## Surface energy and mean nearest-neighbour distance: calculated values for films that contain copper

The 15 films that contain copper in this table are compared by surface energy and mean nearest-neighbour distance. The calculations used EAM and were run in LAMMPS.

| crystal | crystal structure | film | surface energy (J/m²) | mean nearest-neighbour distance (Å) |
|---|---|---|---|---|
| Al2CuAg2(001) | C2/m | 13.9 Å | 1.21 | 2.7601 |
| Al2CuAg(11-20) | R3m | 7.2 Å | 1.22 | 2.6606 |
| CuAu(110) | P4/mmm | 6.1 Å | 1.41 | 2.6260 |
| CuAu3(110) | P4/mmm | 6.1 Å | 1.30 | 2.6237 |
| Al3Cu(010) | C2/m | 6.9 Å | 1.24 | 2.6108 |
| Cu5Au(001) | P2/m | 12.8 Å | 1.31 | 2.5537 |
| CuPt(10-10) | R-3m | 5.4 Å | 2.59 | 2.5462 |
| AlCu(100) | C2/m | 3.8 Å | 1.39 | 2.5317 |
| NiCu6(100) | C2/m | 12.4 Å | 2.22 | 2.5196 |
| NiCu2Ag(110) | P4mm | 5.7 Å | 1.32 | 2.5156 |
| Ni2Cu3(001) | Immm | 19.0 Å | 2.91 | 2.5032 |
| Co2CuAg(110) | P4mm | 7.6 Å | 1.47 | 2.4945 |
| CoCu3(110) | Fm-3m | 8.1 Å | 1.56 | 2.4809 |
| CoNiCu(110) | I4mm | 3.5 Å | 1.86 | 2.4779 |
| Co3NiCu2(100) | C2/m | 4.1 Å | 1.77 | 2.4741 |

The surface energy is highest for Ni2Cu3(001) (2.91 J/m²) and lowest for Al2CuAg2(001) (1.21 J/m²). Crystals with a higher surface energy tend to have a smaller mean nearest-neighbour distance. The tendency does not hold for CuPt(10-10) and Co2CuAg(110). The surface energy of CuPt(10-10), 2.59 J/m², is higher than that of Co2CuAg(110), 1.47 J/m², but its mean nearest-neighbour distance, 2.5462 Å, is larger than the 2.4945 Å of Co2CuAg(110). Averaged over the 5 crystals that contain nickel, the surface energy is 2.02 J/m², compared with 1.47 J/m² for the rest.